## Band gap and electron affinity for a set of films that contain oxygen

Values of band gap and electron affinity for 11 films that contain oxygen are given below. They were calculated with the unnamed plane-wave code at the HSEsol level. Relaxation of the structures was done earlier with PBE, not with the method used here.

```json
[
  {"crystal": "SiO2(100)", "crystal structure": "–", "film": "8 Å, O at the surface", "band gap (eV)": 6.44, "electron affinity (eV)": 3.564},
  {"crystal": "TiSiO4(100)", "crystal structure": "Cmmm", "film": "6.3 Å", "band gap (eV)": 4.82, "electron affinity (eV)": 4.255},
  {"crystal": "KLaHf2O6(100)", "crystal structure": "Imm2", "film": "5.9 Å", "band gap (eV)": 4.77, "electron affinity (eV)": 1.540},
  {"crystal": "TiO2(110)", "crystal structure": "C2/m", "film": "7.2 Å", "band gap (eV)": 4.35, "electron affinity (eV)": 4.105},
  {"crystal": "MgZn2O3(11-20)", "crystal structure": "P3m1", "film": "4.9 Å", "band gap (eV)": 3.44, "electron affinity (eV)": 3.284},
  {"crystal": "La2AlFeO6(11-20)", "crystal structure": "R-3", "film": "11.1 Å", "band gap (eV)": 3.29, "electron affinity (eV)": 3.394},
  {"crystal": "AlInO3(11-20)", "crystal structure": "R3m", "film": "8.2 Å", "band gap (eV)": 2.87, "electron affinity (eV)": 4.636},
  {"crystal": "SnSiO4(010)", "crystal structure": "–", "film": "10 Å, O at the surface", "band gap (eV)": 2.68, "electron affinity (eV)": 5.509},
  {"crystal": "Ta2O5(010)", "crystal structure": "Pmmn", "film": "19.7 Å", "band gap (eV)": 2.44, "electron affinity (eV)": 4.262},
  {"crystal": "AlInCu2O4(11-20)", "crystal structure": "P-3m1", "film": "6.2 Å", "band gap (eV)": 1.68, "electron affinity (eV)": 3.878},
  {"crystal": "Si2SO3(100)", "crystal structure": "–", "film": "8 Å, S at the surface", "band gap (eV)": 1.60, "electron affinity (eV)": 3.400}
]
```

Of all crystals listed, SnSiO4(010) has the largest electron affinity (5.509 eV) and KLaHf2O6(100) the smallest (1.540 eV). Knowing the electron affinity of a crystal here says little about its band gap.